For 13 point defects in crystals that contain thallium, the maximum gap near the Fermi level, change in volume per atom and distance to the site's neighbours were calculated with PBE, using VASP, and are collected in the table below.

| crystal | crystal structure | defect | max. gap near the Fermi level (eV) | change in volume (%) | mean distance to neighbours (Å) |
|---|---|---|---|---|---|
| InTlTe2 | I4/mcm | Pb-doped, cell of 32 atoms | 0.288 | -1.8 | 3.607 |
| TlI | rock salt | Se-doped, cell of 32 atoms | 1.947 | -3.1 | 3.196 |
| TlCl | rock salt | S-doped, cell of 32 atoms | 2.110 | -2.1 | 3.087 |
| Tl2PdCl4 | P4/mmm | Pb-doped, cell of 28 atoms | 1.014 | -3.4 | 3.084 |
| TlBiS2 | R-3m | 25% P, +1.5% biaxial strain in the (0001) plane | 0.251 | -4.1 | 2.922 |
| TlPt2S3 | P-3m1 | Pb-doped, cell of 36 atoms | 0.929 | -1.8 | 2.898 |
| NaTlO2 | R-3m | Cl-doped, cell of 28 atoms | 0.529 | 5.7 | 2.715 |
| TlAgSe | Pnma | As-doped, cell of 24 atoms | 0.438 | -0.3 | 2.635 |
| TlSbPF | R3m | As-doped, cell of 28 atoms | 0.637 | -0.7 | 2.427 |
| NbTl3Se4 | I-43m | Ti-doped, cell of 32 atoms | 1.982 | -2.0 | 2.413 |
| Tl3AsSe3 | R3m | S-doped, cell of 28 atoms | 0.929 | -0.5 | 2.261 |
| LiInTl2F6 | Fm-3m | Ge-doped, cell of 40 atoms | 3.893 | 0.2 | 1.846 |
| AlTlF4 | I4/mcm | Si-doped, cell of 24 atoms | 3.623 | 9.8 | 1.717 |

The largest change in volume per atom belongs to Si-doped AlTlF4, at 9.8 %. The smallest change in volume per atom belongs to TlBiS2 with 25% P, at -4.1 %. Crystals with a larger distance to the site's neighbours tend to have a smaller change in volume per atom, though not without exception.

An exception can be seen in Pb-doped InTlTe2 and TlBiS2 with 25% P. With a distance to the site's neighbours of 3.607 Å against 2.922 Å, Pb-doped InTlTe2 has the larger distance to the site's neighbours, and still its change in volume per atom is larger: -1.8 % against -4.1 % for TlBiS2 with 25% P. The comparison of Cl-doped NaTlO2 with Ti-doped NbTl3Se4 shows the same kind of departure. Although Cl-doped NaTlO2 has a larger distance to the site's neighbours than Ti-doped NbTl3Se4 (2.715 Å versus 2.413 Å), its change in volume per atom is larger, 5.7 % as opposed to -2.0 %. If we take only the 3 crystals that contain fluorine, the mean change in volume per atom is 3.1 %. The crystals outside this group give a mean of -1.3 %.